VASP calculations with PBEsol supplied the formation energy, volume per atom and density of states near the Fermi level of the 8 crystals of space group P2/m that contain molybdenum tabulated below.

| crystal | formation energy (eV/atom) | volume per atom (Å³) | DOS within 0.2 eV of the Fermi level (states/eV per atom) |
|---|---|---|---|
| TaWMo2 | -0.09 | 15.9 | 0.4 |
| TaMo3N4 | -0.77 | 10.0 | 0.5 |
| NbMo3N4 | -0.79 | 10.0 | 0.5 |
| VMo3N4 | -0.80 | 9.5 | 0.5 |
| TiMo7 | -0.08 | 15.3 | 0.5 |
| TiMo5 | -0.10 | 15.3 | 0.6 |
| HfCrMo2 | 0.12 | 15.4 | 0.8 |
| NiMo3 | 0.13 | 14.2 | 0.9 |

Of the crystals listed, TaWMo2 has the largest volume per atom, 15.9 Å³, and VMo3N4 the smallest, 9.5 Å³. In most cases, a crystal whose formation energy is higher also has a larger volume per atom. NiMo3 runs against this tendency: its formation energy of 0.13 eV/atom is higher than that of TaWMo2 (-0.09 eV/atom), yet its volume per atom, 14.2 Å³, is smaller than the 15.9 Å³ of TaWMo2. Among the 3 crystals that contain nitrogen, the volume per atom averages 9.8 Å³. The remaining crystals average 15.2 Å³.